This brief records the density, mean nearest-neighbour distance and shear modulus calculated for 12 crystals that contain oxygen. All values came from MACE-MPA-0 calculations run in MACE 0.3.16.

```json
[
  {"crystal": "Mg6Si2SO (C2/m)", "density (g/cm³)": 2.218, "mean nearest-neighbour distance (Å)": 2.333, "shear modulus (GPa)": 11.97},
  {"crystal": "ZrTi2Si3O12 (P1)", "density (g/cm³)": 2.551, "mean nearest-neighbour distance (Å)": 1.692, "shear modulus (GPa)": 11.24},
  {"crystal": "ZnBe3O4 (Amm2)", "density (g/cm³)": 3.753, "mean nearest-neighbour distance (Å)": 1.667, "shear modulus (GPa)": 72.37},
  {"crystal": "Sc7Ga5Ge6O30 (P1)", "density (g/cm³)": 4.394, "mean nearest-neighbour distance (Å)": 1.866, "shear modulus (GPa)": 57.28},
  {"crystal": "LaSc2TiO6 (R3)", "density (g/cm³)": 4.891, "mean nearest-neighbour distance (Å)": 2.094, "shear modulus (GPa)": 50.09},
  {"crystal": "Sc2TeO2 (I4/mmm)", "density (g/cm³)": 5.076, "mean nearest-neighbour distance (Å)": 2.332, "shear modulus (GPa)": 38.24},
  {"crystal": "CaRuO3 (Imma)", "density (g/cm³)": 5.316, "mean nearest-neighbour distance (Å)": 2.066, "shear modulus (GPa)": 45.34},
  {"crystal": "MgZnRh4O8 (F-43m)", "density (g/cm³)": 6.443, "mean nearest-neighbour distance (Å)": 2.043, "shear modulus (GPa)": 40.62},
  {"crystal": "Ba2TiSnO6 (P4/mmm)", "density (g/cm³)": 6.450, "mean nearest-neighbour distance (Å)": 2.196, "shear modulus (GPa)": 90.48},
  {"crystal": "Y2TaNbO8 (P1)", "density (g/cm³)": 6.468, "mean nearest-neighbour distance (Å)": 2.042, "shear modulus (GPa)": 70.84},
  {"crystal": "ReWO6 (Pmma)", "density (g/cm³)": 6.908, "mean nearest-neighbour distance (Å)": 1.904, "shear modulus (GPa)": 114.05},
  {"crystal": "HfO2 (P2_1/c)", "density (g/cm³)": 9.912, "mean nearest-neighbour distance (Å)": 2.080, "shear modulus (GPa)": 92.18}
]
```

Where the density was higher, the shear modulus was usually higher too. An exception appeared between MgZnRh4O8 and ZnBe3O4. The density was 6.443 g/cm³ for MgZnRh4O8 and 3.753 g/cm³ for ZnBe3O4, but the shear modulus was 40.62 GPa and 72.37 GPa, so the shear modulus of MgZnRh4O8 was lower. With an almost equal density, at 6.443 g/cm³ and 6.450 g/cm³, MgZnRh4O8 and Ba2TiSnO6 still differed in the shear modulus, at 40.62 GPa and 90.48 GPa. Across the table, the shear modulus ranged from 11.24 GPa for ZrTi2Si3O12 to 114.05 GPa for ReWO6.